# Data set: formation energy and density of crystals of space group Immm

For 14 crystals of space group Immm, we report the formation energy and density as obtained from calculations with SevenNet-l3i5, run in SevenNet 0.13.0. No calculation is needed for the mean atomic mass, which is obtained from the composition given by the formula.

```
crystal     formation energy (eV/atom)  density (g/cm³)  mean atomic mass (u)
Au4Pt                           0.0291            18.69                 196.6
InSbTe3                        −0.1500             6.39                 123.9
CdAg2                          −0.0663             9.57                 109.4
Ni2Pt                          −0.0800            13.71                 104.2
Sr2PdS3                        −1.4675             4.24                  63.0
YIn2N3                         −0.4082             7.31                  60.1
Mg5Zn2Se7                      −0.9809             4.66                  57.5
Sc2BiN3                        −0.9110             7.14                  56.8
Zr2VN3                         −1.4111             6.78                  45.9
ZrCo2Si6                       −0.4668             4.82                  42.0
Co2Ni3Si10                     −0.4253             4.88                  38.3
YSc2N3                         −1.8271             4.81                  36.8
Sc3Ti2N3O4                     −2.2160             4.12                  28.1
Mg2CuO3                        −1.9140             4.59                  26.7
```

The density is highest for Au4Pt, with 18.69 g/cm³, and lowest for Sc3Ti2N3O4, with 4.12 g/cm³. Across the table, crystals with a higher density tend to have a higher formation energy as well, although the trend is not strict. One departure from this trend is Zr2VN3: its density of 6.78 g/cm³ is higher than that of ZrCo2Si6 (4.82 g/cm³), yet its formation energy, −1.4111 eV/atom, is lower than the −0.4668 eV/atom of ZrCo2Si6.